Poisson's ratio and transverse speed of sound computed for crystals that contain nitrogen

For 6 crystals that contain nitrogen, the table gives the Poisson's ratio and transverse speed of sound as calculated in UPET 0.3.1 at the PET-OMat-S level.

```json
[
  {"crystal": "Al2GaBN4 (I-42m)", "Poisson's ratio": 0.22, "transverse speed of sound (km/s)": 5.93},
  {"crystal": "ZrCr3CN3 (P3m1)", "Poisson's ratio": 0.24, "transverse speed of sound (km/s)": 4.76},
  {"crystal": "Zr2Hf2CN3 (C2/m)", "Poisson's ratio": 0.25, "transverse speed of sound (km/s)": 3.78},
  {"crystal": "Zr2Hf3N5 (I4/mmm)", "Poisson's ratio": 0.27, "transverse speed of sound (km/s)": 3.46},
  {"crystal": "Ga3InAsN3 (P3m1)", "Poisson's ratio": 0.29, "transverse speed of sound (km/s)": 2.98},
  {"crystal": "ScHf3N (Cmcm)", "Poisson's ratio": 0.25, "transverse speed of sound (km/s)": 2.47}
]
```

The transverse speed of sound and the Poisson's ratio tend to move in opposite directions: a higher transverse speed of sound usually comes with a lower Poisson's ratio. Zr2Hf3N5 and ScHf3N run counter to this tendency. The transverse speed of sound of Zr2Hf3N5 (3.46 km/s) exceeds that of ScHf3N (2.47 km/s), whereas the Poisson's ratio of Zr2Hf3N5 (0.27) is higher than that of ScHf3N (0.25).